### Density of states near the Fermi level, mean nearest-neighbour distance and density of crystals of space group P6_3/mmc

The table below lists the density of states near the Fermi level, mean nearest-neighbour distance and density of 14 crystals of space group P6_3/mmc, calculated with r2SCAN+rVV10 in the unnamed code. The column of mean atomic masses is derived from the formulas and is independent of the calculations.

```
crystal  DOS within 0.2 eV of the Fermi level (states/eV per atom)  mean nearest-neighbour distance (Å)  mean atomic mass (u)  density (g/cm³)
VS2                                                            0.2                               2.3557                    38              3.6
V2GaC                                                          0.6                               2.1760                    46              6.5
Co3Si                                                          0.9                               2.4056                    51              8.5
Ti2InN                                                         0.5                               2.3089                    56              6.6
Nb2AlN                                                         0.3                               2.3520                    57              6.8
Cu3Ge                                                          0.3                               2.5591                    66              8.9
Al3Pt                                                          0.4                               2.5063                    69              7.3
NiSe2                                                          0.5                               2.3954                    72              6.3
Zr2InN                                                         0.4                               2.4799                    78              7.5
TaS2                                                           0.7                               2.4684                    82              7.0
NbRu3                                                          1.3                               2.6942                    99             11.4
Ru3Mo                                                          1.0                               2.6701                   100             11.9
ReTe2                                                          0.7                               2.6869                   147              9.3
BiI                                                            1.1                               3.1681                   168              6.0
```

As a rule, though with exceptions, a crystal whose mean atomic mass is higher also has a larger mean nearest-neighbour distance. Not every pair follows it, however. For TaS2 the mean atomic mass is 82 u and for Cu3Ge it is 66 u, so TaS2 has the higher mean atomic mass, but its mean nearest-neighbour distance of 2.4684 Å is smaller than the 2.5591 Å found for Cu3Ge. A similar exception holds for Ti2InN compared with VS2: with 56 u against 38 u, Ti2InN has the higher mean atomic mass, but its mean nearest-neighbour distance is smaller, at 2.3089 Å as opposed to 2.3557 Å for VS2.